## Computed product of resistivity and mean free path, formation energy and Drude plasma energy of crystals of four elements

Let's look at 6 crystals of four elements. We use the unnamed code with r2SCAN to calculate their product of resistivity and mean free path, formation energy and Drude plasma energy, and the table sums them up.

```json
[
  {"crystal": "TaNbRu3W (P4mm)", "resistivity × mean free path (×10⁻¹⁶ Ω m²)": 9.971, "formation energy (eV/atom)": -0.131, "Drude plasma energy (eV)": 4.8},
  {"crystal": "TiNbSi2Ge2 (F222)", "resistivity × mean free path (×10⁻¹⁶ Ω m²)": 20.893, "formation energy (eV/atom)": -0.428, "Drude plasma energy (eV)": 4.2},
  {"crystal": "NbMoSiC (P3m1)", "resistivity × mean free path (×10⁻¹⁶ Ω m²)": 12.405, "formation energy (eV/atom)": -0.206, "Drude plasma energy (eV)": 3.5},
  {"crystal": "Ni2Ir2SiGe (P4mm)", "resistivity × mean free path (×10⁻¹⁶ Ω m²)": 11.526, "formation energy (eV/atom)": -0.313, "Drude plasma energy (eV)": 3.5},
  {"crystal": "TiTaAlMo (P4mm)", "resistivity × mean free path (×10⁻¹⁶ Ω m²)": 20.638, "formation energy (eV/atom)": -0.312, "Drude plasma energy (eV)": 3.1},
  {"crystal": "ZrW2MoN2 (Amm2)", "resistivity × mean free path (×10⁻¹⁶ Ω m²)": 22.806, "formation energy (eV/atom)": -0.425, "Drude plasma energy (eV)": 2.7}
]
```

The table shows a clear tendency. Crystals whose formation energy is higher mostly have a product of resistivity and mean free path that is smaller. NbMoSiC breaks this: its formation energy is -0.206 eV/atom against -0.313 eV/atom for Ni2Ir2SiGe, so it has the higher formation energy, yet its product of resistivity and mean free path of 12.405 ×10⁻¹⁶ Ω m² is larger than the 11.526 ×10⁻¹⁶ Ω m² of Ni2Ir2SiGe.